For 12 crystals of space group P-4 we ran PET-MAD-S 1.6 calculations in UPET. The table shows the resulting lattice parameter a, longitudinal speed of sound and formation energy.

```json
[
  {"crystal": "Sc4AlGa3N8", "a (Å)": 4.671, "longitudinal speed of sound (km/s)": 7.6, "formation energy (eV/atom)": -1.3483},
  {"crystal": "AlGa3In4N8", "a (Å)": 4.728, "longitudinal speed of sound (km/s)": 6.5, "formation energy (eV/atom)": -0.4723},
  {"crystal": "Y4AlGa3N8", "a (Å)": 5.152, "longitudinal speed of sound (km/s)": 6.5, "formation energy (eV/atom)": -1.2055},
  {"crystal": "AlCuSeS", "a (Å)": 5.447, "longitudinal speed of sound (km/s)": 5.2, "formation energy (eV/atom)": -0.8678},
  {"crystal": "GaCuSeS", "a (Å)": 5.467, "longitudinal speed of sound (km/s)": 4.7, "formation energy (eV/atom)": -0.6516},
  {"crystal": "InCuSeS", "a (Å)": 5.653, "longitudinal speed of sound (km/s)": 4.2, "formation energy (eV/atom)": -0.6022},
  {"crystal": "NaLi3Ga4S8", "a (Å)": 5.742, "longitudinal speed of sound (km/s)": 4.9, "formation energy (eV/atom)": -1.1896},
  {"crystal": "TlCuSeS", "a (Å)": 5.746, "longitudinal speed of sound (km/s)": 3.7, "formation energy (eV/atom)": -0.3290},
  {"crystal": "ZnSnSbAs", "a (Å)": 6.074, "longitudinal speed of sound (km/s)": 4.0, "formation energy (eV/atom)": -0.1686},
  {"crystal": "CdPbAsP", "a (Å)": 6.107, "longitudinal speed of sound (km/s)": 3.6, "formation energy (eV/atom)": -0.0187},
  {"crystal": "Na3LiGa4S8", "a (Å)": 6.147, "longitudinal speed of sound (km/s)": 4.4, "formation energy (eV/atom)": -1.1597},
  {"crystal": "MgGeSbAs", "a (Å)": 6.223, "longitudinal speed of sound (km/s)": 4.2, "formation energy (eV/atom)": -0.2195}
]
```

CdPbAsP comes out on top in formation energy, at -0.0187 eV/atom, while Sc4AlGa3N8 sits at the bottom with -1.3483 eV/atom. If you compare pairs of crystals, the one with the higher longitudinal speed of sound mostly has the lower formation energy. The tendency does not hold for AlGa3In4N8 and Na3LiGa4S8. The longitudinal speed of sound of AlGa3In4N8 is 6.5 km/s and that of Na3LiGa4S8 is 4.4 km/s, but the formation energy of AlGa3In4N8 (-0.4723 eV/atom) is higher than that of Na3LiGa4S8 (-1.1597 eV/atom). Averaged over the 3 crystals that contain arsenic, the formation energy is -0.1356 eV/atom, compared with -0.8696 eV/atom for the rest.